We compute the lattice parameter c, density and volume per atom of 8 crystals of space group Fmm2 that contain nitrogen with r2SCAN, using the unnamed plane-wave code, and collect the results in the table. The mean atomic mass does not come from the calculations but follows from the formula.

| crystal | mean atomic mass (u) | c (Å) | density (g/cm³) | volume per atom (Å³) |
|---|---|---|---|---|
| Ta2V2CN3 | 64.7 | 9.89 | 10.88 | 9.9 |
| Nb4C3N | 52.7 | 10.50 | 7.69 | 11.4 |
| CrW3C2N2 | 81.9 | 9.91 | 13.89 | 9.8 |
| Nb4CN3 | 53.2 | 10.31 | 8.03 | 11.0 |
| Sc7AlN8 | 28.4 | 12.68 | 3.64 | 13.0 |
| YScAl2In4N8 | 47.4 | 12.84 | 6.71 | 11.7 |
| WMo3N4 | 66.0 | 9.87 | 10.95 | 10.0 |
| Ta2V2C3N | 64.2 | 10.06 | 10.42 | 10.2 |

- The table places Sc7AlN8 at the top in volume per atom, with 13.0 Å³, and CrW3C2N2 at the bottom, with 9.8 Å³.
- Where the volume per atom is larger, the mean atomic mass is usually lower.
- One exception involves WMo3N4 and Ta2V2CN3. The volume per atom of WMo3N4 is larger (10.0 Å³ against 9.9 Å³), but its mean atomic mass is higher (66.0 u against 64.7 u).
- Splitting the table, we find a mean volume per atom of 10.5 Å³ for the 5 crystals that contain carbon and of 11.6 Å³ for all others.

Calculations of this kind do not show whether all of these crystals can be made, and some of them exist only on paper.